Collected below are the surface energy and mean nearest-neighbour distance of 8 films that contain silicon, obtained from PET-OMat-S calculations carried out with UPET.

\begin{tabular}{lrrrr}
\hline
crystal & crystal structure & film & surface energy (J/m²) & mean nearest-neighbour distance (Å) \\
\hline
TaW2Si6(100) & C2/m & 7.9 Å & 2.139 & 2.57 \\
TiNbSiGe(010) & Cm & 5.4 Å & 1.352 & 2.52 \\
CoPdSi2(010) & P2\_1/m & 8.2 Å & 1.698 & 2.28 \\
CoNiSi3Ge(11-20) & R3m & 7.7 Å & 1.279 & 2.33 \\
ZrSiGe(001) & C2/c & 4.5 Å & 1.333 & 2.57 \\
TiFe2Si(110) & Heusler & 4.0 Å & 2.365 & 2.38 \\
PtSi(001) & Pnma & 5.9 Å & 1.237 & 2.45 \\
TiNiSi(001) & Pnma & 7.0 Å & 2.394 & 2.38 \\
\hline
\end{tabular}

No clear relation between mean nearest-neighbour distance and surface energy emerges from this table.